**Summary of calculated densities of states near the Fermi level in crystals that contain tungsten**

Here we summarize WC calculations in FLEUR MaX-R8.1 of the densities of states near the Fermi level for 15 crystals that contain tungsten. We took the structures as relaxed with PBEsol and did not relax them again. Only the mean atomic mass is not a calculated result. It is obtained from the chemical formula.

| crystal | structure | DOS within 0.2 eV of the Fermi level (states/eV per atom) | mean atomic mass (u) |
|---|---|---|---|
| Fe7W | Im-3m | 0.602 | 71.8 |
| VWMoSi6 | Fmm2 | 0.332 | 55.5 |
| W2N | I4_1/amd | 0.572 | 127.2 |
| Ru3W | P6_3/mmc | 1.018 | 121.8 |
| ZrAlWC | P6_3mc | 0.455 | 78.5 |
| TaW2CN2 | P3m1 | 0.311 | 98.1 |
| TiCo4W | F-43m | 1.708 | 77.9 |
| W3Mo | P2/m | 0.496 | 161.9 |
| TaWSi2Ge2 | P4/mmm | 0.246 | 94.4 |
| HfWSi | Ima2 | 0.504 | 130.1 |
| NbAl6W | Cmmm | 0.368 | 54.8 |
| WMo3N4 | P-6m2 | 0.358 | 66.0 |
| TaW7 | P2/m | 0.406 | 183.5 |
| WSe3 | ReO3 type | 0.731 | 105.2 |
| AlCo4W | F-43m | 1.427 | 74.4 |

The density of states near the Fermi level and the mean atomic mass do not show any clear connection across these crystals. The density of states near the Fermi level spans from 0.246 states/eV per atom for TaWSi2Ge2 to 1.708 states/eV per atom for TiCo4W. Taking only the 3 crystals that contain tantalum, the mean density of states near the Fermi level is 0.321 states/eV per atom. The remaining crystals average 0.714 states/eV per atom.